UPET 0.3.1 calculations with PET-OMAD-S supplied the volume per atom and minimum optical phonon frequency of the 7 crystals of space group Pmm2 tabulated below.

```
crystal     volume per atom (Å³)  min. optical phonon at Γ (cm⁻¹)
Ti2TaMoSi4                14.660                            119.3
Si2GeC                    15.411                            161.8
Li3Ag3Sn2                 17.299                             77.0
HfSi3Ge3C                 19.350                             36.1
ZrSi3Ge3C                 19.442                             50.8
Al4BiSbP2                 24.936                             50.8
BaCaAsI                   46.444                             21.8
```

Crystals with a higher minimum optical phonon frequency tend to have a smaller volume per atom. Against the trend, Al4BiSbP2 combines a higher minimum optical phonon frequency than HfSi3Ge3C (50.8 cm⁻¹ versus 36.1 cm⁻¹) with a larger volume per atom (24.936 Å³ versus 19.350 Å³). Averaged over the 4 crystals that contain silicon, the minimum optical phonon frequency is 92.0 cm⁻¹, against 49.9 cm⁻¹ for the rest.